### Crystals of space group Pnnm that contain arsenic: volume per atom, lattice parameter c and density

This table holds calculated volume per atom, lattice parameter c and density for 6 crystals of space group Pnnm that contain arsenic. The method is PET-MAD-S 1.6, the program UPET 0.3.1.

| crystal | volume per atom (Å³) | c (Å) | density (g/cm³) |
|---|---|---|---|
| FeAs2 | 14.988 | 2.87 | 7.596 |
| NiAs2 | 16.314 | 3.59 | 7.075 |
| RuAs2 | 16.922 | 3.00 | 8.207 |
| OsAs2 | 17.228 | 3.06 | 10.926 |
| TiAs2 | 17.278 | 3.48 | 6.334 |
| Ca3In2As4 | 25.877 | 4.31 | 4.631 |

At 25.877 Å³, the volume per atom of Ca3In2As4 is the largest in the table. At 14.988 Å³, that of FeAs2 is the smallest. The lattice parameter c mostly rises with the volume per atom: a larger volume per atom tends to mean a larger lattice parameter c. Exceptions exist. For OsAs2, the volume per atom is 17.228 Å³ and the lattice parameter c 3.06 Å, for NiAs2 they are 16.314 Å³ and 3.59 Å, so the volume per atom of OsAs2 is larger while its lattice parameter c is smaller.